### Crystals that contain gallium: band gaps

Collected here are 19 crystals that contain gallium together with their band gaps, as calculated in ABINIT with WC. The crystal structures had been relaxed beforehand with a different method, r2SCAN. The column with the mean atomic mass comes from the formula of each crystal, not from the calculations.

```
crystal       structure  band gap (eV)  mean atomic mass (u)
Al5GaAs3P3         P3m1           1.24                    44
Al2GaInS6            R3           1.51                    43
LuGaO3              R3m           1.30                    59
AlGaPN           Pmn2_1           0.00                    35
GaAgTeSe             Cm           0.00                    96
AlGaS3              R3c           1.50                    39
GaAuTe2           I-42d           0.00                   130
AlGa2BP2N2           Pm           0.00                    33
Ga3AsPN            Imm2           0.00                    55
TaNbGa6          P4/mmm           0.00                    87
GaAl3N4           P-43m           3.35                    26
GaP                R-3m           0.69                    50
Al2GaSb3          I-4m2           0.63                    81
Li4AlGa3O8           P1           3.63                    24
Al2GaB2As5         Imm2           0.34                    52
K2GaBO4           F-43m           3.47                    28
Ga2BP3             Imm2           0.74                    41
GaSb        zinc blende           0.00                    96
Be2GaCuS4         I-42m           2.13                    35
```

If we separate the 3 crystals that contain oxygen from the rest, their mean band gap is 2.80 eV, compared with 0.76 eV for the rest. On the whole, the mean atomic mass is lower where the band gap is larger, although the rule is not strict. LuGaO3 and AlGa2BP2N2 provide a counterexample. The band gap of LuGaO3 is larger (1.30 eV against 0.00 eV), but the mean atomic mass of LuGaO3 is higher (59 u against 33 u).

These results say nothing about whether every crystal listed can be synthesised, and some are known only as computed structures.